For 9 crystals that contain titanium, the densities of states near the Fermi level listed here come from calculations with LAK, carried out in VASP 6.6.1. Before these calculations, the crystal structures had been relaxed with a different method, PBE. The mean atomic mass listed in the table is not a result of the calculations. It follows directly from the chemical formula.

```
crystal     structure  DOS within 0.2 eV of the Fermi level (states/eV per atom)  mean atomic mass (u)
ZrTiSi4          Amm2                                                       0.20                    42
YTiO3            P3m1                                                       0.32                    37
ZrTiSi2Ge2       F222                                                       0.33                    57
Sr2TiIrS6        I4/m                                                       0.41                    61
Ti2P4Te         P-6m2                                                       0.42                    50
BaHfTi2O6      P4/mmm                                                       0.44                    51
Sr2TiOsS6        I4/m                                                       0.56                    61
TiWSi2         Pmc2_1                                                       0.65                    72
TiCo6Mo         P-6m2                                                       0.77                    62
```

ZrTiSi4 has the lowest density of states near the Fermi level in the table (0.20 states/eV per atom), and TiCo6Mo the highest (0.77 states/eV per atom). As a rule, crystals with a higher mean atomic mass here also have a higher density of states near the Fermi level, though the pattern is not without exceptions. ZrTiSi2Ge2 and Ti2P4Te go against the tendency: ZrTiSi2Ge2 has the higher mean atomic mass of the two (57 u against 50 u), while its density of states near the Fermi level is lower (0.33 states/eV per atom against 0.42 states/eV per atom). Sr2TiIrS6 and TiCo6Mo are almost identical in mean atomic mass, at 61 u and 62 u, yet their density of states near the Fermi level differs clearly: 0.41 states/eV per atom against 0.77 states/eV per atom.